# Table of minimum optical phonon frequency and band gap for crystals that contain silicon

Here are 9 crystals that contain silicon. For each one we give the minimum optical phonon frequency and band gap, calculated with vdW-DF3-opt2 in Quantum ESPRESSO.

```
crystal,min. optical phonon at Γ (cm⁻¹),band gap (eV)
PdPtSi (half-Heusler),176.1,0.00
PtIrSi (half-Heusler),183.4,0.00
Si5Sn (I-4m2),81.8,0.28
SiSe2 (CdI2 type),126.5,0.33
Cd2SiO4 (I4/mmm),97.0,0.61
SiS2 (CdI2 type),229.8,1.31
SiPb2O4 (I4/mmm),-25.1,1.48
Sr2SiO4 (I4/mmm),147.3,4.19
SiO2 (CdI2 type),541.5,5.98
```

Here is a group series: SiO2 5.98 eV, SiS2 1.31 eV, SiSe2 0.33 eV. Only one element is swapped, each time for the next one down. The band gap decreases at each step. There is no clear link between the band gap and the minimum optical phonon frequency here. The mean band gap is 3.07 eV for the 4 crystals that contain oxygen. It is 0.38 eV for all the others.

A quick word on the phonon table. Negative entries are not real negative frequencies. They mark imaginary ones, and those show that this form of the structure is not stable.